For 6 crystals that contain tin, the effective hole mass and band gap were calculated with PBE using CP2K 2026.2. The results are given in the table below. All crystal structures had been relaxed with PBEsol before these calculations. Unlike the other columns, the mean atomic mass was derived from the chemical formula rather than from the calculations.

```
crystal                hole mass (mₑ)  mean atomic mass (u)  band gap (eV)
Na2WSnO6 (R-3)                   3.31                  44.5          2.798
HfSn3O8 (C2/m)                   1.65                  55.2          1.952
HfSi2Ge3Sn2O16 (Pmm2)            1.57                  39.4          1.679
Zr2HfSnO8 (P-4m2)                1.40                  50.6          2.529
Sn3O4 (P4_2/mbc)                 1.04                  60.0          1.365
Si4GeSn (P-1)                    0.17                  50.6          0.496
```

On the whole, the band gap and the effective hole mass rose together: crystals whose band gap was larger mostly also had a larger effective hole mass. Compared with HfSn3O8, Zr2HfSnO8 had a larger band gap (2.529 eV against 1.952 eV) but a smaller effective hole mass (1.40 mₑ against 1.65 mₑ), contrary to the trend. Of the crystals in the table, Na2WSnO6 had the largest band gap (2.798 eV) and Si4GeSn the smallest band gap (0.496 eV).